We consider 10 crystals of space group R3m that contain antimony. Their transverse speed of sound, mean nearest-neighbour distance and minimum optical phonon frequency were computed in UPET at the PET-OMat-S level and are listed below. One column differs in kind. The mean atomic mass follows from the formula and is not a calculated result.

| crystal | mean atomic mass (u) | transverse speed of sound (km/s) | mean nearest-neighbour distance (Å) | min. optical phonon at Γ (cm⁻¹) |
|---|---|---|---|---|
| InBSb2 | 92 | 1.6 | 2.450 | 36 |
| Ga7Sb3P4 | 70 | 2.7 | 2.457 | 30 |
| Ga4SbAs2P | 73 | 2.7 | 2.478 | 41 |
| Ga7Sb4P3 | 76 | 2.6 | 2.502 | 28 |
| AlHgSbSe | 107 | 1.9 | 2.575 | 29 |
| Al4GaSb5 | 79 | 2.5 | 2.695 | 35 |
| Al2In3Sb4As | 96 | 2.1 | 2.730 | 26 |
| AlGaIn2Sb4 | 102 | 2.0 | 2.740 | 28 |
| In5Sb3As2 | 109 | 1.9 | 2.766 | 21 |
| BaHfBiSb | 162 | 1.7 | 3.111 | 70 |

Crystals with a higher mean atomic mass tend to have a lower transverse speed of sound. The rule is not strict. AlHgSbSe is an exception. Its mean atomic mass is higher than that of InBSb2 (107 u against 92 u). Yet its transverse speed of sound, 1.9 km/s, is higher than that of InBSb2, 1.6 km/s. Consider the 3 crystals that contain phosphorus. Their mean transverse speed of sound is 2.7 km/s. The remaining crystals average 2.0 km/s.